**Calculated formation energy and mean nearest-neighbour distance of crystals that contain aluminium**

For 8 crystals that contain aluminium, we calculated formation energy and mean nearest-neighbour distance with PET-OMat-S in UPET. The results are in the table. The mean atomic mass was not computed. It is taken from each formula.

<table>
<tr><th>crystal</th><th>formation energy (eV/atom)</th><th>mean atomic mass (u)</th><th>mean nearest-neighbour distance (Å)</th></tr>
<tr><td>Al2Cd3Pd3 (Pmm2)</td><td>-0.326</td><td>89</td><td>2.792</td></tr>
<tr><td>YAl5N6 (R3)</td><td>-1.403</td><td>26</td><td>1.931</td></tr>
<tr><td>TaNb2Al7Ni2 (Cm)</td><td>-0.302</td><td>56</td><td>2.660</td></tr>
<tr><td>AlRe2 (I4/mmm)</td><td>-0.269</td><td>133</td><td>2.651</td></tr>
<tr><td>TiNbAl6 (Cmmm)</td><td>-0.406</td><td>38</td><td>2.705</td></tr>
<tr><td>AlGaMo6 (Pm-3)</td><td>-0.176</td><td>84</td><td>2.546</td></tr>
<tr><td>TiAl12WMo2 (P-1)</td><td>-0.291</td><td>47</td><td>2.675</td></tr>
<tr><td>AlGa4As4P (Imm2)</td><td>-0.381</td><td>64</td><td>2.449</td></tr>
</table>

- In most cases, the crystal with the higher formation energy also has the higher mean atomic mass.
- Not all crystals follow this. TiAl12WMo2 has a higher formation energy than Al2Cd3Pd3, -0.291 eV/atom against -0.326 eV/atom. Its mean atomic mass, 47 u, is still lower than the 89 u of Al2Cd3Pd3.
- The formation energy is highest for AlGaMo6, with -0.176 eV/atom, and lowest for YAl5N6, with -1.403 eV/atom.

Some of these crystals exist only on paper. The calculations do not show whether they can all be made.